Below are 8 crystals that contain silicon with their volume per atom and density. The values were calculated with PET-MAD-S 1.6, using UPET 0.3.1. The mean atomic masses are taken from the formulas and were not calculated.

\begin{tabular}{lrrrr}
\hline
crystal & structure & volume per atom (Å³) & density (g/cm³) & mean atomic mass (u) \\
\hline
SiO2 & P6\_522 & 17.99 & 1.8 & 20 \\
SiGe & P2/c & 16.88 & 5.0 & 50 \\
RuSi2 & fluorite & 14.84 & 5.9 & 52 \\
SiO2 & Pna2\_1 & 14.64 & 2.3 & 20 \\
NiPt2IrSi4 & Pm & 14.13 & 11.1 & 94 \\
Ru2Si3 & P-4c2 & 13.79 & 6.9 & 57 \\
SiC & Fmmm & 11.45 & 2.9 & 20 \\
TiSi3O8 & C222 & 9.19 & 3.9 & 22 \\
\hline
\end{tabular}

I see no clear link between the density and the volume per atom here. The relation used here: density equals mean atomic mass divided by volume per atom. With the mass in u and the volume in Å³, a factor of 1.6605 converts the result to g/cm³. The volume per atom is largest for SiO2 (P6_522) (17.99 Å³) and smallest for TiSi3O8 (9.19 Å³).